Maximum shift of a host atom and defect formation energy computed for a set of point defects in crystals that contain arsenic

The table lists 7 point defects in crystals that contain arsenic with their maximum shift of a host atom and defect formation energy. We calculated these values with r2SCAN, using VASP.

| crystal | crystal structure | defect | max. shift of a host atom (Å) | defect formation energy (eV) |
|---|---|---|---|---|
| Al2GaAs2P | P3m1 | P-on-Ga antisite, cell of 24 atoms | 0.082 | 2.8 |
| AlIn2AsP2 | Imm2 | Al vacancy, cell of 29 atoms | 0.190 | 5.1 |
| As2Te3 | – | Te-on-As antisite, sheet, cell of 30 atoms | 0.321 | 0.8 |
| Al4BAs5 | R3m | As vacancy (site 3 of 5), cell of 29 atoms | 0.465 | 4.1 |
| Mg4PbAs2P2 | P4/mmm | Pb-on-As antisite (8-fold site), cell of 36 atoms | 0.477 | 2.4 |
| SrAgAs | P6_3/mmc | F interstitial, cell of 25 atoms | 0.744 | -3.7 |
| AlAs | zinc blende | As interstitial, cell of 33 atoms | 1.220 | 5.1 |

The table gives no clear link between the maximum shift of a host atom and the defect formation energy. The maximum shift of a host atom spans from 0.082 Å for the P-on-Ga antisite in Al2GaAs2P to 1.220 Å for the As interstitial in AlAs. Defect energies are for neutral defects. Atoms are exchanged with the pure elements.